The densities of states near the Fermi level below were calculated for 8 crystals of two elements with r2SCAN, using the unnamed code. The geometries used here were relaxed with rVV10 beforehand. Mean atomic masses come from the formulas, not from the calculations.

| crystal | structure | DOS within 0.2 eV of the Fermi level (states/eV per atom) | mean atomic mass (u) |
|---|---|---|---|
| Sn2C3 | R3m | 0.191 | 55 |
| Ge2C3 | R-3m | 0.151 | 36 |
| PtSe2 | CdI2 type | 0.165 | 118 |
| GeTe | zinc blende | 0.132 | 100 |
| Bi3As | Cm | 0.228 | 175 |
| Ge2Pb3 | R-3m | 0.494 | 153 |
| FeI2 | CdI2 type | 0.980 | 103 |
| SiC | P-6m2 | 0.085 | 20 |

The highest density of states near the Fermi level belongs to FeI2 at 0.980 states/eV per atom, the lowest density of states near the Fermi level to SiC at 0.085 states/eV per atom. Where the density of states near the Fermi level is higher, the mean atomic mass is usually higher too.

Not all crystals follow this. FeI2 has a higher density of states near the Fermi level than Bi3As (0.980 states/eV per atom against 0.228 states/eV per atom) but a lower mean atomic mass (103 u against 175 u). The density of states near the Fermi level averages 0.142 states/eV per atom among the 3 crystals that contain carbon and 0.400 states/eV per atom among the rest.